The table lists the lattice parameter a, density of states near the Fermi level and Fermi velocity of 6 crystals with the rock-salt structure, calculated with PBE+D3(BJ) in GPAW. The column for mean atomic mass is derived from the formula of each crystal and involves no calculation.

| crystal | a (Å) | DOS within 0.2 eV of the Fermi level (states/eV per atom) | mean atomic mass (u) | mean Fermi velocity (×10⁵ m/s) |
|---|---|---|---|---|
| ZnSe | 5.28 | 0.27 | 72.18 | 4.997 |
| AuBr | 5.71 | 0.40 | 138.44 | 4.555 |
| LaS | 5.82 | 0.55 | 85.48 | 7.144 |
| ScSe | 5.39 | 0.59 | 61.96 | 6.669 |
| LaSe | 6.04 | 0.60 | 108.94 | 6.821 |
| LaTe | 6.40 | 0.68 | 133.25 | 6.524 |

- Ranked by density of states near the Fermi level, the crystals largely follow the same ranking in lattice parameter a, but the match is not exact.
- Compare ScSe and AuBr: the density of states near the Fermi level is 0.59 states/eV per atom for ScSe and 0.40 states/eV per atom for AuBr, so ScSe has the higher density of states near the Fermi level. Its lattice parameter a is nevertheless smaller, at 5.39 Å against 5.71 Å.
- Averaged over the 3 crystals that contain lanthanum, the lattice parameter a is 6.09 Å. For the rest of the table the mean is 5.46 Å.